For 6 crystals of space group R-3m that contain bromine we collect here the band gap and longitudinal speed of sound, obtained from calculations with PBEsol in SIESTA.

| crystal | band gap (eV) | longitudinal speed of sound (km/s) |
|---|---|---|
| Cu2BrCl | 0.6 | 3.768 |
| Ag2BrCl | 0.8 | 3.213 |
| Ba2PBr | 1.4 | 3.529 |
| Ca2PBr | 1.5 | 4.783 |
| Li4BrN | 1.8 | 5.746 |
| Li4BrCl3 | 5.1 | 5.027 |

The longitudinal speed of sound is highest for Li4BrN (5.746 km/s) and lowest for Ag2BrCl (3.213 km/s). Crystals with a higher longitudinal speed of sound mostly show a larger band gap too, even if a few do not follow this pattern. A counterexample is provided by Cu2BrCl and Ag2BrCl. With a longitudinal speed of sound of 3.768 km/s, Cu2BrCl lies above Ag2BrCl at 3.213 km/s, but its band gap, at 0.6 eV, is smaller than the 0.8 eV found for Ag2BrCl.